**Tabulated minimum direct gaps of crystals that contain oxygen**

The table below lists the minimum direct gaps of 19 crystals that contain oxygen, calculated with TPSS in VASP. Structural relaxation preceded these calculations and was performed with LDA. The column with the mean atomic mass is derived from the formula and not from any calculation.

| crystal | mean atomic mass (u) | minimum direct gap (eV) |
|---|---|---|
| ScZnAlO4 (R3m) | 28.8 | 3.40 |
| ZrTiPb2O6 (Pmm2) | 64.9 | 2.31 |
| BaSrZr2O6 (Fm-3m) | 50.3 | 3.44 |
| TiSnPb2O6 (Pmm2) | 67.7 | 2.54 |
| HfO2 (fluorite) | 70.2 | 3.97 |
| SiGeO4 (I4_1md) | 27.5 | 3.53 |
| SiGeSnO6 (P2) | 35.0 | 3.36 |
| GeO2 (rutile) | 34.9 | 2.02 |
| ZrGe3O8 (P2/m) | 36.4 | 1.71 |
| HfSiGeO6 (P2) | 41.7 | 5.07 |
| Mg3ZnO4 (P3m1) | 25.3 | 2.24 |
| WSnO5 (Pmn2_1) | 54.6 | 1.05 |
| ZrSiGeO6 (P2) | 32.0 | 5.17 |
| Sr2TiSnO6 (P4mm) | 43.8 | 3.45 |
| K2SeO (P6_3mc) | 43.3 | 1.21 |
| Sr2NbAlO6 (P4/mmm) | 39.1 | 1.20 |
| ZrSiO4 (I4_1md) | 30.6 | 3.18 |
| WSiGeO6 (P2) | 42.3 | 1.12 |
| SnSiO4 (I4_1md) | 35.1 | 2.83 |

Within this set, the mean atomic mass does not follow the minimum direct gap in any clear way. The largest minimum direct gap in the table belongs to ZrSiGeO6 (5.17 eV), the smallest to WSnO5 (1.05 eV).